We calculated density, mean nearest-neighbour distance and density of states near the Fermi level for 7 crystals of space group P-3m1 that contain palladium with PBEsol, running GPAW 26.7.0. The values follow.

| crystal | density (g/cm³) | mean nearest-neighbour distance (Å) | DOS within 0.2 eV of the Fermi level (states/eV per atom) |
|---|---|---|---|
| PdPtTe2 | 10.931 | 2.777 | 0.5 |
| In3Pd2 | 9.466 | 2.736 | 0.3 |
| PdPtSe2 | 10.500 | 2.618 | 0.5 |
| Al3Pd2 | 6.161 | 2.535 | 0.2 |
| Al2CuPd | 5.892 | 2.510 | 0.4 |
| PdPtS2 | 9.433 | 2.495 | 0.4 |
| Fe3Co2Pd | 9.090 | 2.431 | 1.1 |

- Density and mean nearest-neighbour distance tend to rise together in this table.
- An exception is PdPtS2. Its density, 9.433 g/cm³, is higher than that of Al3Pd2, 6.161 g/cm³, but its mean nearest-neighbour distance, 2.495 Å, is smaller than the 2.535 Å of Al3Pd2.
- Fe3Co2Pd and Al2CuPd are also an exception: Fe3Co2Pd has the higher density (9.090 g/cm³ against 5.892 g/cm³), yet its mean nearest-neighbour distance is smaller (2.431 Å against 2.510 Å).
- PdPtTe2 has the highest density in the table, 10.931 g/cm³. The lowest belongs to Al2CuPd, with 5.892 g/cm³.
- For PdPtS2 9.433 g/cm³, PdPtSe2 10.500 g/cm³, PdPtTe2 10.931 g/cm³, which differ only in one element from the same group, the density rises steadily.
- For the 3 crystals that contain platinum, the density averages 10.288 g/cm³. The remaining crystals average 7.652 g/cm³.